Crystals that contain silicon, mean nearest-neighbour distance and density from calculation

We report calculated mean nearest-neighbour distance and density for 12 crystals that contain silicon. Calculations used vdW-DF-C09 in SIESTA.

```
crystal,mean nearest-neighbour distance (Å),density (g/cm³)
SiGe (wurtzite),2.42,3.8
Si3Ge5 (R3m),2.42,4.2
Ti5AlSiC3 (R3m),2.23,4.3
SiSn (Cm),2.53,4.4
SiGe3 (R3m),2.44,4.5
ZnSiN2 (R3m),1.79,4.8
Si2GeSn5 (Cm),2.65,5.0
CoNiRuSi6 (P3m1),2.33,5.2
NiRu3Si8 (Pm-3m),2.36,5.5
NiSi (P2_13),2.36,6.4
NiIrRuSi6 (P3m1),2.40,6.5
IrSi (P2_13),2.48,13.6
```

No correlation between mean nearest-neighbour distance and density can be identified from these values. Among the listed crystals, density is highest for IrSi (13.6 g/cm³) and lowest for SiGe (3.8 g/cm³).